# Minimum direct gap and effective hole mass of crystals of space group Pm

The table lists the calculated minimum direct gap and effective hole mass of 9 crystals of space group Pm, obtained with PBE+D3(BJ) in VASP.

| crystal | minimum direct gap (eV) | hole mass (mₑ) |
|---|---|---|
| ScBiSb2Te6 | 0.5 | 0.120 |
| GaIn3S4 | 0.8 | 0.283 |
| ZrHf3Se3S5 | 0.5 | 0.292 |
| Al4Te2SeS | 1.0 | 0.542 |
| ZrHfSn2S8 | 1.2 | 0.596 |
| ZrHf3Se4S4 | 0.6 | 0.720 |
| WMo3Se4S4 | 1.2 | 0.828 |
| W2Mo2Se5S3 | 1.1 | 0.859 |
| Sb4S4I3Br | 1.5 | 1.079 |

The effective hole mass broadly follows the minimum direct gap: crystals whose minimum direct gap is larger mostly have a larger effective hole mass. Al4Te2SeS departs from this: its minimum direct gap is larger than that of ZrHf3Se4S4 (1.0 eV against 0.6 eV), yet its effective hole mass is smaller (0.542 mₑ against 0.720 mₑ).